## Volume per atom and maximum zone-centre phonon frequency without LO shift for crystals that contain tellurium

This table holds calculated volume per atom and maximum zone-centre phonon frequency without LO shift for 17 crystals that contain tellurium. The method is SevenNet-0, and the program is SevenNet 0.13.0.

```
crystal             volume per atom (Å³)  max. phonon at Γ, no LO shift (cm⁻¹)
Ge2Sn4Te5Se (P3m1)                 30.80                                 162.3
ZnPbTe2 (R-3m)                     29.38                                 109.6
NaAlTe2 (P3m1)                     35.49                                 334.2
Sc2GeTe2S2 (I-4m2)                 24.89                                 238.5
InAuTeSe (R3m)                     31.42                                 185.7
HgPb2Te2Se (P3m1)                  41.37                                 132.7
MgZn5Cd2Te8 (P3m1)                 31.78                                 261.5
HfTe (WC type)                     23.42                                 168.7
Pb4TeSeS2 (Pmmm)                   29.96                                 184.6
MgHg2Te2S (Imm2)                   32.28                                 273.6
ZnSn2Te3 (P-3m1)                   29.63                                 146.6
CaCu2Te2 (P-3m1)                   24.54                                 154.3
GaInTe3 (P6_3/mmc)                 32.98                                 194.0
SrGeTeSe6 (P312)                   29.79                                 222.2
Ni3TeO6 (R3)                       10.74                                 605.9
PbTe (rock salt)                   35.41                                  48.5
Hg8Te3Se2S3 (P4mm)                 35.20                                 262.7
```

The maximum zone-centre phonon frequency without LO shift is highest for Ni3TeO6, at 605.9 cm⁻¹, and lowest for PbTe, at 48.5 cm⁻¹. The maximum zone-centre phonon frequency without LO shift does not follow the volume per atom in any clear way. NaAlTe2 and PbTe have nearly the same volume per atom (35.49 Å³ and 35.41 Å³) but clearly different maximum zone-centre phonon frequencies without LO shift (334.2 cm⁻¹ and 48.5 cm⁻¹).